# Defect formation energy and maximum shift of a host atom of point defects in crystals that contain molybdenum: calculated values

The table lists the defect formation energy and maximum shift of a host atom of 15 point defects in crystals that contain molybdenum, which I calculated with r2SCAN+rVV10 in VASP.

\begin{tabular}{lrrrr}
\hline
crystal & crystal structure & defect & defect formation energy (eV) & max. shift of a host atom (Å) \\
\hline
MoTe2 & P6\_3/mmc & Te interstitial, cell of 25 atoms & 3.862 & 0.412 \\
HfMoTeSe3 & P3m1 & Se-on-Hf antisite, cell of 24 atoms & 3.260 & 0.220 \\
ZrMoTe2Se2 & Pm & Se-on-Te antisite (3-fold site), cell of 24 atoms & -0.652 & 0.215 \\
Mo4TeSe5S2 & P3m1 & Mo-on-Se antisite (site 3 of 5), cell of 36 atoms & 4.707 & 0.122 \\
Mo4Te6SeS & P3m1 & Mo vacancy (site 2 of 4), cell of 35 atoms & 3.574 & 0.114 \\
TaMoTe2Se2 & P3m1 & Te-on-Se antisite (next to 3 Mo), cell of 24 atoms & 0.452 & 0.113 \\
TiMoTe4 & P-6m2 & Li interstitial, cell of 25 atoms & -1.250 & 0.097 \\
MoTeSe & P6\_3mc & Te vacancy, cell of 23 atoms & 2.651 & 0.082 \\
Nb2WMoS8 & Pmm2 & Nb vacancy (site 2 of 2), cell of 23 atoms & 6.007 & 0.076 \\
Mo4Te3Se3S2 & P3m1 & Te vacancy (site 2 of 3), cell of 35 atoms & 1.999 & 0.076 \\
VMo3Te7Se & P3m1 & Mo vacancy (site 2 of 3), cell of 35 atoms & 3.788 & 0.072 \\
WMo3Se8 & Pmm2 & Mo-on-Se antisite (site 4 of 4), cell of 24 atoms & 4.943 & 0.066 \\
Mo2TeS3 & P3m1 & Mo-on-Te antisite, cell of 24 atoms & 3.488 & 0.062 \\
MoSeS & P-6m2 & S vacancy, cell of 23 atoms & 3.561 & 0.060 \\
NbWMo2Se8 & P-6m2 & W-on-Mo antisite, cell of 36 atoms & 0.416 & 0.005 \\
\hline
\end{tabular}

At the top of the range in defect formation energy is the Nb vacancy in Nb2WMoS8 with 6.007 eV, at the bottom the Li interstitial in TiMoTe4 with -1.250 eV. There is no clear pattern connecting the maximum shift of a host atom with the defect formation energy in these data. The mean defect formation energy is 3.889 eV for the 6 crystals that contain sulfur and 1.941 eV for the remaining ones. With a defect formation energy of 3.862 eV for the Te interstitial in MoTe2 and 3.788 eV for the Mo vacancy in VMo3Te7Se, the two are close, yet the maximum shift of a host atom differs clearly: 0.412 Å against 0.072 Å. Defect energies here are for neutral defects, with atoms exchanged with the pure elements.